The table below lists the formation energy, density of states near the Fermi level and Fermi velocity of 17 crystals of space group P6/mmm, all calculated with r2SCAN in VASP.

| crystal | formation energy (eV/atom) | DOS within 0.2 eV of the Fermi level (states/eV per atom) | mean Fermi velocity (×10⁵ m/s) |
|---|---|---|---|
| ThNi2 | −0.39 | 1.07 | 3.1 |
| ThCd2 | −0.22 | 0.75 | 4.9 |
| HfP2 | −0.17 | 0.57 | 7.9 |
| Si2Sn | 0.59 | 0.51 | 10.4 |
| SnSb | 0.17 | 0.49 | 14.0 |
| HfBe2 | −0.20 | 0.49 | 5.6 |
| TlBi2 | 0.03 | 0.47 | 10.6 |
| ThSi2 | −0.63 | 0.46 | 6.5 |
| YGe2 | −0.54 | 0.45 | 7.3 |
| WB2 | −0.03 | 0.44 | 7.6 |
| AlP2 | 0.52 | 0.37 | 12.7 |
| ScAl2 | −0.50 | 0.36 | 5.8 |
| ScGa2 | −0.62 | 0.36 | 6.2 |
| Ag2P | 0.46 | 0.36 | 7.8 |
| ScC2 | 0.37 | 0.33 | 6.7 |
| ZrC2 | 0.66 | 0.29 | 8.6 |
| ScB2 | −0.90 | 0.28 | 6.3 |

- ZrC2 has the highest formation energy in the table, at 0.66 eV/atom, and ScB2 has the lowest formation energy, at −0.90 eV/atom.
- Crystals with a higher Fermi velocity tend to have a higher formation energy as well, though this is not a strict rule.
- An example that breaks the trend is ThSi2, which has a higher Fermi velocity than ThCd2 (6.5 ×10⁵ m/s and 4.9 ×10⁵ m/s) but a formation energy that is lower (−0.63 eV/atom and −0.22 eV/atom).
- A further exception is ScB2 compared with ThNi2: ScB2 has the higher Fermi velocity (6.3 ×10⁵ m/s against 3.1 ×10⁵ m/s), yet its formation energy is lower (−0.90 eV/atom against −0.39 eV/atom).
- HfP2 and Ag2P have almost the same Fermi velocity, 7.9 ×10⁵ m/s and 7.8 ×10⁵ m/s, but their formation energy differs clearly, −0.17 eV/atom against 0.46 eV/atom.